Using UPET with PET-OMat-S+D3(BJ), we computed the defect formation energy, maximum shift of a host atom and outward shift of the neighbours for a set of 7 point defects in crystals that contain molybdenum, listed in the table that follows.

\begin{tabular}{lrrrrr}
\hline
crystal & crystal structure & defect & defect formation energy (eV) & max. shift of a host atom (Å) & mean outward shift of neighbours (Å) \\
\hline
WMoTeSe3 & P3m1 & Mo vacancy (next to 6 Se), cell of 35 atoms & 4.689 & 0.107 & 0.0 \\
Mo4SeS7 & P3m1 & Se vacancy, cell of 47 atoms & 2.837 & 0.039 & 0.0 \\
WMoSe4 & P-6m2 & Se vacancy (next to 3 Mo), cell of 23 atoms & 3.314 & 0.042 & 0.0 \\
W2Mo2SeS7 & Pm & S vacancy (site 3 of 7), cell of 23 atoms & 3.495 & 0.065 & 0.0 \\
Mo2TeSe3 & P-3m1 & Mo vacancy (next to 6 Se), cell of 35 atoms & 4.775 & 0.061 & 0.0 \\
Mo2Se3S & P3m1 & S vacancy, cell of 23 atoms & 3.683 & 0.081 & 0.0 \\
MoSeS & Cm & S vacancy (site 1 of 3), cell of 26 atoms & 3.405 & 0.061 & 0.0 \\
\hline
\end{tabular}

The maximum shift of a host atom and the defect formation energy follow each other fairly well. A larger maximum shift of a host atom usually means a higher defect formation energy. Not every crystal fits, though. The S vacancy in Mo2Se3S has a maximum shift of a host atom of 0.081 Å against 0.061 Å for the Mo vacancy in Mo2TeSe3, but its defect formation energy, at 3.683 eV, is lower than the 4.775 eV of the Mo vacancy in Mo2TeSe3. The Mo vacancy in WMoTeSe3 stands out with the largest maximum shift of a host atom in the table (0.107 Å), and the Se vacancy in Mo4SeS7 has the smallest maximum shift of a host atom (0.039 Å).

We consider neutral defects only, with energies given for atoms exchanged with the pure elements.